We calculated the Fermi velocity, volume per atom and density for 11 crystals that contain copper and collected the results in the table below. The method was PBE+D3, and the program was CP2K 2026.2. The mean atomic mass in the table was not a result of the calculations. It followed directly from the chemical formula.

| crystal | structure | mean atomic mass (u) | mean Fermi velocity (×10⁵ m/s) | volume per atom (Å³) | density (g/cm³) |
|---|---|---|---|---|---|
| CuBi | NiAs type | 136.3 | 8.68 | 21.47 | 10.54 |
| ZnCu | CsCl type | 64.5 | 13.58 | 12.42 | 8.62 |
| CuBiS2 | Amm2 | 84.2 | 4.37 | 20.12 | 6.94 |
| AlCuTe2 | Amm2 | 86.4 | 8.80 | 24.98 | 5.75 |
| Cu2IN | C2 | 67.0 | 3.23 | 20.10 | 5.54 |
| Cu2SeBr | R3m | 71.5 | 3.72 | 21.58 | 5.50 |
| Cu2BrN | C2 | 55.3 | 2.07 | 17.60 | 5.21 |
| AlCuAsI | R3m | 73.1 | 6.51 | 23.71 | 5.12 |
| LiCu | R-3m | 35.2 | 8.91 | 11.78 | 4.97 |
| AlCuAsBr | R3m | 61.3 | 5.57 | 21.61 | 4.71 |
| CuPS2 | Amm2 | 39.7 | 5.05 | 15.71 | 4.19 |

We also compared the Fermi velocity with the density, but in this table the two showed no clear relation. Looking down the Fermi velocity column, we found the largest value for ZnCu (13.58 ×10⁵ m/s) and the smallest for Cu2BrN (2.07 ×10⁵ m/s).